This table holds calculated formation energy and elastic constant C33 for 15 crystals that contain oxygen. The calculations used MACE-MPA-0 and were run in MACE 0.3.16. Calculations of this kind do not show whether all of these crystals can be made, and some of them exist only on paper.

```json
[
  {"crystal": "Hf6CO", "structure": "P312", "formation energy (eV/atom)": -0.965, "C33 (GPa)": 254.17},
  {"crystal": "ZrHfSnO6", "structure": "P3m1", "formation energy (eV/atom)": -2.900, "C33 (GPa)": 289.05},
  {"crystal": "LuScAl2O6", "structure": "R3", "formation energy (eV/atom)": -3.395, "C33 (GPa)": 320.26},
  {"crystal": "SrTi2SnO6", "structure": "P4/mmm", "formation energy (eV/atom)": -2.823, "C33 (GPa)": 317.94},
  {"crystal": "LuGaO3", "structure": "R3", "formation energy (eV/atom)": -2.781, "C33 (GPa)": 194.85},
  {"crystal": "KZn4AsO3", "structure": "P-6m2", "formation energy (eV/atom)": -1.061, "C33 (GPa)": 80.58},
  {"crystal": "ZnPtO2", "structure": "R-3m", "formation energy (eV/atom)": -0.943, "C33 (GPa)": 438.69},
  {"crystal": "Sc3InO6", "structure": "R3", "formation energy (eV/atom)": -3.177, "C33 (GPa)": 245.98},
  {"crystal": "CdCu2SiO4", "structure": "P-3m1", "formation energy (eV/atom)": -1.035, "C33 (GPa)": 340.07},
  {"crystal": "CaPt3PbO8", "structure": "R3m", "formation energy (eV/atom)": -1.195, "C33 (GPa)": 111.39},
  {"crystal": "La2AlRuO6", "structure": "R-3", "formation energy (eV/atom)": -2.830, "C33 (GPa)": 234.01},
  {"crystal": "Sr2TiIrO6", "structure": "P4/mmm", "formation energy (eV/atom)": -2.515, "C33 (GPa)": 277.97},
  {"crystal": "LaScTa2O8", "structure": "I-4", "formation energy (eV/atom)": -3.302, "C33 (GPa)": 165.67},
  {"crystal": "Ba3HfSnO7", "structure": "I4mm", "formation energy (eV/atom)": -2.903, "C33 (GPa)": 214.43},
  {"crystal": "LaBiTeO2", "structure": "I4mm", "formation energy (eV/atom)": -2.078, "C33 (GPa)": 102.78}
]
```

- The highest formation energy in the table belongs to ZnPtO2 (-0.943 eV/atom), the lowest to LuScAl2O6 (-3.395 eV/atom).
- The formation energy does not follow the elastic constant C33 in any clear way here.
- The mean formation energy is -3.291 eV/atom for the 3 crystals that contain scandium and -2.002 eV/atom for all other crystals in the table.